With PET-MAD-S 1.6 in UPET, the lattice parameter c and volume per atom were calculated for 12 crystals of space group P6_3/mcm that contain silicon. The table collects the results.

\begin{tabular}{lrr}
\hline
crystal & c (Å) & volume per atom (Å³) \\
\hline
Y5Si3C & 6.4888 & 22.4 \\
Hf5Si3 & 5.4935 & 18.3 \\
Y5Si3H & 6.3196 & 21.7 \\
Ti5Si3 & 5.1371 & 15.4 \\
Zr5Si3 & 5.5897 & 19.4 \\
Nb5Si3 & 5.2199 & 16.2 \\
Y5Si3B & 6.4287 & 22.6 \\
Ti3W2Si3 & 5.1220 & 15.1 \\
Y5Si3Ge & 6.4516 & 23.7 \\
Ta5Si3 & 5.2067 & 15.9 \\
Ti3V2Si3 & 4.9563 & 14.3 \\
Mn5Si3 & 4.5299 & 10.9 \\
\hline
\end{tabular}

On the whole, volume per atom follows lattice parameter c: where the lattice parameter c is larger, the volume per atom tends to be larger. For Y5Si3C and Y5Si3B the tendency is reversed: lattice parameter c 6.4888 Å against 6.4287 Å, volume per atom 22.4 Å³ against 22.6 Å³, so Y5Si3C has the larger lattice parameter c but the smaller volume per atom. Along Ti5Si3 5.1371 Å, Zr5Si3 5.5897 Å, Hf5Si3 5.4935 Å, where one element moves down its group of the periodic table, the lattice parameter c follows no single direction. The 4 crystals that contain yttrium have a mean lattice parameter c of 6.4222 Å. For the others, the mean is 5.1569 Å. Of all entries, Y5Si3C has the largest lattice parameter c (6.4888 Å) and Mn5Si3 the smallest (4.5299 Å).